**Calculated density, formation energy, mean nearest-neighbour distance and band gap of crystals of space group R-3m**

Using VASP, we computed the density, formation energy, mean nearest-neighbour distance and band gap of 10 crystals of space group R-3m at the r2SCAN level. The results are listed in the table.

| crystal | density (g/cm³) | formation energy (eV/atom) | mean nearest-neighbour distance (Å) | band gap (eV) |
|---|---|---|---|---|
| HfW | 16.136 | 0.4710 | 2.959 | 0.000 |
| CaC2 | 2.087 | −0.1649 | 1.701 | 3.110 |
| VMoC2 | 7.337 | −0.2576 | 2.113 | 0.000 |
| ThPb | 12.000 | −0.2829 | 3.469 | 0.000 |
| NbAgN2 | 7.544 | −0.3723 | 2.230 | 1.043 |
| CoIrSi4 | 7.257 | −0.4571 | 2.332 | 0.000 |
| Hf5B4N | 11.736 | −0.8252 | 2.366 | 0.000 |
| BaCN2 | 3.603 | −0.9941 | 1.629 | 3.207 |
| Mg3Hg2O5 | 8.149 | −1.8306 | 2.183 | 0.728 |
| LaY3Zr4O14 | 5.578 | −3.8456 | 2.140 | 3.659 |

A mean band gap of 2.106 eV is found for the 3 crystals that contain carbon, and one of 0.776 eV for all others. In general, the band gap decreases as the density increases, so that a higher density mostly goes with a smaller band gap. For Mg3Hg2O5 and CoIrSi4 the trend is reversed: Mg3Hg2O5 has the higher density of the two (8.149 g/cm³ against 7.257 g/cm³), while its band gap is larger (0.728 eV against 0.000 eV).